The table below lists the mean nearest-neighbour distance, transverse speed of sound and shear modulus of 9 crystals of four elements, all calculated with PET-OMat-S+D3(BJ) in UPET 0.3.1.

| crystal | mean nearest-neighbour distance (Å) | transverse speed of sound (km/s) | shear modulus (GPa) |
|---|---|---|---|
| LiAgB2S4 (I-4) | 2.06 | 2.93 | 31.3 |
| ScAlInN3 (C2/m) | 2.15 | 4.66 | 128.7 |
| Sc6AlInN8 (Pm) | 2.19 | 5.34 | 139.9 |
| Sc2AlIn3N6 (P2/m) | 2.20 | 4.11 | 110.4 |
| Y2ScInN4 (Cccm) | 2.33 | 4.23 | 110.7 |
| Mg3Zn5Te2Se6 (P1) | 2.50 | 2.04 | 19.3 |
| AlGaSbAs (Pm) | 2.51 | 2.61 | 32.0 |
| AlGa4InSb6 (R3) | 2.67 | 2.18 | 25.3 |
| Cs5Sr2BiSb2 (I4mm) | 3.72 | 1.37 | 8.3 |

The transverse speed of sound ranges from 1.37 km/s for Cs5Sr2BiSb2 to 5.34 km/s for Sc6AlInN8. In these crystals, a higher shear modulus generally goes along with a higher transverse speed of sound. The trend does not hold for every pair. For AlGaSbAs the shear modulus is 32.0 GPa, higher than the 31.3 GPa of LiAgB2S4, but the transverse speed of sound of AlGaSbAs is 2.61 km/s, which is lower than the 2.93 km/s found for LiAgB2S4.